Formation energy and mean nearest-neighbour distance of crystals that contain lutetium

Below are 18 crystals that contain lutetium with their formation energy and mean nearest-neighbour distance. All values were calculated with PBEsol using SIESTA.

```
crystal             formation energy (eV/atom)  mean nearest-neighbour distance (Å)
LiLuF4 (P2/c)                            −3.84                                1.980
LuTe (zinc blende)                       −0.61                                2.873
Lu3CuTe2S3 (P-62m)                       −0.99                                2.455
LuYAg6 (R-3m)                            −0.23                                2.900
LuYIn6 (P4/mmm)                          −0.44                                3.202
LuAl3 (Cu3Au type)                       −0.45                                2.926
Lu2HgS4 (spinel)                         −1.61                                2.590
LuTiSO6 (P312)                           −2.42                                1.846
LuGaO3 (Imm2)                            −2.72                                2.004
LuScO3 (P2/m)                            −3.73                                2.120
LuTaN2 (P6_3/mmc)                        −1.94                                2.237
LuTa2AlO8 (Immm)                         −3.26                                1.960
Lu2SnTe (I-42d)                          −0.30                                2.898
Lu3GaO6 (Cm)                             −3.20                                2.060
LuGaAsP (Pmm2)                           −0.50                                2.494
LuAlO3 (Imma)                            −3.40                                1.948
LuYAl6 (P4/mmm)                          −0.45                                2.936
LuYTl6 (P4/mmm)                          −0.24                                3.291
```

Values of mean nearest-neighbour distance range from 1.846 Å for LuTiSO6 to 3.291 Å for LuYTl6. Where the mean nearest-neighbour distance is larger, the formation energy is mostly higher too. Compare LuScO3 with LuTiSO6: the mean nearest-neighbour distance is 2.120 Å against 1.846 Å, so larger for LuScO3, while the formation energy of LuScO3 is lower, −3.73 eV/atom against −2.42 eV/atom. Another exception is LuYIn6. Although it has a larger mean nearest-neighbour distance than LuYAg6 (3.202 Å compared with 2.900 Å), its formation energy of −0.44 eV/atom is lower than the −0.23 eV/atom found for LuYAg6.